Crystals that contain oxygen: band gap and density

For 14 crystals that contain oxygen, we collect here the band gap and density as obtained from rev-vdW-DF2 calculations carried out in VASP. The column for mean atomic mass is derived from the chemical formula rather than from the calculations.

| crystal | band gap (eV) | density (g/cm³) | mean atomic mass (u) |
|---|---|---|---|
| Bi2Se2O (P4/nmm) | 0.8 | 8.1 | 118.4 |
| TaInPb2O6 (Pmm2) | 2.6 | 9.2 | 80.6 |
| Hg3SO6 (P3_121) | 0.5 | 8.1 | 73.0 |
| CdSn5O6 (Pm) | 0.0 | 6.2 | 66.8 |
| Ba2SnO4 (I4/mmm) | 2.7 | 6.6 | 65.3 |
| Ge6O (P-31m) | 0.0 | 6.0 | 64.5 |
| MgSn2O3 (Cmme) | 0.0 | 4.7 | 51.6 |
| ZnGe2O3 (P4mm) | 0.9 | 4.8 | 43.1 |
| Sc2SeO2 (I4/mmm) | 1.2 | 4.5 | 40.2 |
| AuO2F6 (P-1) | 0.0 | 4.9 | 38.1 |
| CrTeO6 (Amm2) | 0.0 | 4.3 | 34.4 |
| MgGeO2 (Pm) | 2.0 | 3.7 | 32.2 |
| GeSiO3 (R-3) | 2.8 | 4.0 | 29.7 |
| ZnSiO3 (R3m) | 0.0 | 4.4 | 28.3 |

Crystals with a higher mean atomic mass tend to have a higher density as well. An example of an exception is provided by MgSn2O3 and AuO2F6. The mean atomic mass is higher for MgSn2O3 (51.6 u) than for AuO2F6 (38.1 u), but the density is lower for MgSn2O3, at 4.7 g/cm³ against 4.9 g/cm³. For any crystal, dividing the mean atomic mass in u by the volume per atom in Å³ gives the density, which becomes g/cm³ after multiplication by 1.6605. Among these crystals, TaInPb2O6 has the highest density, at 9.2 g/cm³, while MgGeO2 has the lowest, at 3.7 g/cm³.